The following 11 crystals of two elements were calculated with SevenNet-0. The program was SevenNet. The table shows their mean nearest-neighbour distance, minimum optical phonon frequency and formation energy.

```json
[
  {"crystal": "WSn2 (P6_422)", "mean nearest-neighbour distance (Å)": 2.84, "min. optical phonon at Γ (cm⁻¹)": -86, "formation energy (eV/atom)": 0.6481},
  {"crystal": "CuAg (WC type)", "mean nearest-neighbour distance (Å)": 2.75, "min. optical phonon at Γ (cm⁻¹)": 79, "formation energy (eV/atom)": 0.1261},
  {"crystal": "Ag5Hg4 (I4/mmm)", "mean nearest-neighbour distance (Å)": 2.97, "min. optical phonon at Γ (cm⁻¹)": 31, "formation energy (eV/atom)": 0.0581},
  {"crystal": "SiGe9 (R3m)", "mean nearest-neighbour distance (Å)": 2.46, "min. optical phonon at Γ (cm⁻¹)": 33, "formation energy (eV/atom)": -0.0040},
  {"crystal": "Fe5Ni3 (C222)", "mean nearest-neighbour distance (Å)": 2.49, "min. optical phonon at Γ (cm⁻¹)": 95, "formation energy (eV/atom)": -0.0593},
  {"crystal": "Sn6O (P-31m)", "mean nearest-neighbour distance (Å)": 2.43, "min. optical phonon at Γ (cm⁻¹)": -28, "formation energy (eV/atom)": -0.2014},
  {"crystal": "TaRh3 (Cu3Au type)", "mean nearest-neighbour distance (Å)": 2.76, "min. optical phonon at Γ (cm⁻¹)": 65, "formation energy (eV/atom)": -0.6081},
  {"crystal": "ZnSe (wurtzite)", "mean nearest-neighbour distance (Å)": 2.49, "min. optical phonon at Γ (cm⁻¹)": 57, "formation energy (eV/atom)": -0.7204},
  {"crystal": "TiB2 (P6/mmm)", "mean nearest-neighbour distance (Å)": 1.96, "min. optical phonon at Γ (cm⁻¹)": 350, "formation energy (eV/atom)": -1.0961},
  {"crystal": "Sc3O (P6_322)", "mean nearest-neighbour distance (Å)": 2.27, "min. optical phonon at Γ (cm⁻¹)": -236, "formation energy (eV/atom)": -1.4983},
  {"crystal": "Y2O3 (R-3c)", "mean nearest-neighbour distance (Å)": 2.25, "min. optical phonon at Γ (cm⁻¹)": 136, "formation energy (eV/atom)": -3.5443}
]
```

The formation energy spans a range from -3.5443 eV/atom for Y2O3 to 0.6481 eV/atom for WSn2. Crystals with a higher formation energy tend to have a larger mean nearest-neighbour distance as well. The rule is not strict. Compare SiGe9 and TaRh3. The formation energy of SiGe9 is higher, at -0.0040 eV/atom against -0.6081 eV/atom. Yet its mean nearest-neighbour distance is smaller: 2.46 Å against 2.76 Å. The 3 crystals that contain oxygen have a mean formation energy of -1.7480 eV/atom. For the others, the mean is -0.2070 eV/atom.

The table reports imaginary phonon frequencies as negative numbers. A structure with an imaginary frequency is not stable in this form.